# The ionisation energy, minimum direct gap and electron affinity of films with (10-10) faces

We calculated the ionisation energy, minimum direct gap and electron affinity of 8 films with (10-10) faces using r2SCAN as implemented in GPAW. The table below collects the values. All crystal structures had been relaxed beforehand using PBEsol.

```
crystal	crystal structure	film	ionisation energy (eV)	minimum direct gap (eV)	electron affinity (eV)
Li2HfF6(10-10)	P-31m	8.6 Å	9.282	8.4	0.9
AlP(10-10)	wurtzite	10.0 Å	5.971	2.3	3.8
Zn2TeSe(10-10)	–	7 Å, Se at the surface	5.930	2.4	3.5
CdSe(10-10)	–	11 Å, Se at the surface	5.912	1.6	4.4
Cd3TeSe2(10-10)	–	11 Å, Te at the surface	5.283	1.1	4.2
BP(10-10)	wurtzite	11.0 Å	5.146	1.7	4.4
AlGaCu2O4(10-10)	P-3m1	5.0 Å	4.967	2.1	3.7
Sn(10-10)	P6_3/mmc	8.0 Å, H-capped	4.696	1.0	3.8
```

No crystal in the table exceeded the ionisation energy of Li2HfF6(10-10), which came to 9.282 eV, and none fell below the 4.696 eV of Sn(10-10). Broadly, the crystals with the larger minimum direct gaps were also those with the higher ionisation energies. A counterexample came from AlGaCu2O4(10-10) and CdSe(10-10): with 2.1 eV the minimum direct gap of AlGaCu2O4(10-10) was larger than the 1.6 eV of CdSe(10-10), but its ionisation energy of 4.967 eV was lower than 5.912 eV.